Below are calculated values of the Fermi velocity, product of resistivity and mean free path and elastic constant C44 for 7 crystals with the half-Heusler structure. The method throughout was PBEsol, run in the unnamed plane-wave code.

<table>
<tr><th>crystal</th><th>mean Fermi velocity (×10⁵ m/s)</th><th>resistivity × mean free path (×10⁻¹⁶ Ω m²)</th><th>C44 (GPa)</th></tr>
<tr><td>NbRuSi</td><td>3.21</td><td>7.57</td><td>66.81</td></tr>
<tr><td>VRuSi</td><td>2.31</td><td>7.39</td><td>45.14</td></tr>
<tr><td>AlGaAu</td><td>11.53</td><td>10.05</td><td>39.55</td></tr>
<tr><td>MgAgSn</td><td>9.95</td><td>11.83</td><td>29.45</td></tr>
<tr><td>InCuSn</td><td>11.53</td><td>9.56</td><td>22.15</td></tr>
<tr><td>AlCuRh</td><td>5.73</td><td>10.97</td><td>5.94</td></tr>
<tr><td>AlCuAu</td><td>11.60</td><td>7.20</td><td>1.22</td></tr>
</table>

Taken across the table, the crystals with the higher Fermi velocity mostly show the lower elastic constant C44. AlGaAu goes against this: its Fermi velocity is higher than that of AlCuRh (11.53 ×10⁵ m/s against 5.73 ×10⁵ m/s), yet its elastic constant C44 is higher (39.55 GPa against 5.94 GPa). Of the crystals listed, NbRuSi has the highest elastic constant C44, at 66.81 GPa, whilst AlCuAu has the lowest, at 1.22 GPa. AlGaAu and AlCuAu have almost the same Fermi velocity (11.53 ×10⁵ m/s and 11.60 ×10⁵ m/s), yet their values of elastic constant C44 differ clearly: 39.55 GPa against 1.22 GPa.